For 11 crystals that contain tantalum we list here the maximum zone-centre phonon frequency without LO shift, elastic constant C33, density and bulk modulus, which were obtained from calculations with PET-MAD-S 1.6, carried out in UPET.

| crystal | max. phonon at Γ, no LO shift (cm⁻¹) | C33 (GPa) | density (g/cm³) | bulk modulus (GPa) |
|---|---|---|---|---|
| Ta4CN2 (I4/mmm) | 594 | 467.79 | 15.08 | 245.0 |
| TaN (WC type) | 502 | 692.38 | 15.08 | 261.4 |
| Ta2W2MoN5 (P3m1) | 544 | 564.34 | 14.32 | 287.9 |
| Ta2Mo5 (I4/mmm) | 240 | 313.29 | 12.24 | 178.4 |
| TaMoC2 (P4/mmm) | 525 | 626.83 | 11.64 | 282.9 |
| TaNb2Mo3 (P4/mmm) | 222 | 282.17 | 10.77 | 160.8 |
| TaNb2N3 (R32) | 560 | 656.32 | 10.41 | 260.2 |
| Ta2V3CN4 (I4/mmm) | 756 | 570.52 | 10.07 | 275.6 |
| Ti2Ta3V2C7 (R-3m) | 693 | 376.23 | 9.56 | 234.6 |
| TaRe3Te4S4 (R3m) | 391 | 100.54 | 8.66 | 66.4 |
| Ti3TaAl2N2 (P3m1) | 596 | 282.93 | 6.34 | 148.1 |

Of the crystals listed, Ta2W2MoN5 has the highest bulk modulus, 287.9 GPa, and TaRe3Te4S4 the lowest, at 66.4 GPa. Comparing the bulk modulus with the elastic constant C33, one finds that the two mostly rise together, a higher bulk modulus going with a higher elastic constant C33 in most of the table. The tendency does not hold everywhere. Compared with TaN, Ta2W2MoN5 has the higher bulk modulus (287.9 GPa against 261.4 GPa) but an elastic constant C33 that is lower, 564.34 GPa against 692.38 GPa. A mean bulk modulus of 259.5 GPa is found for the 4 crystals that contain carbon, and of 194.7 GPa for the rest.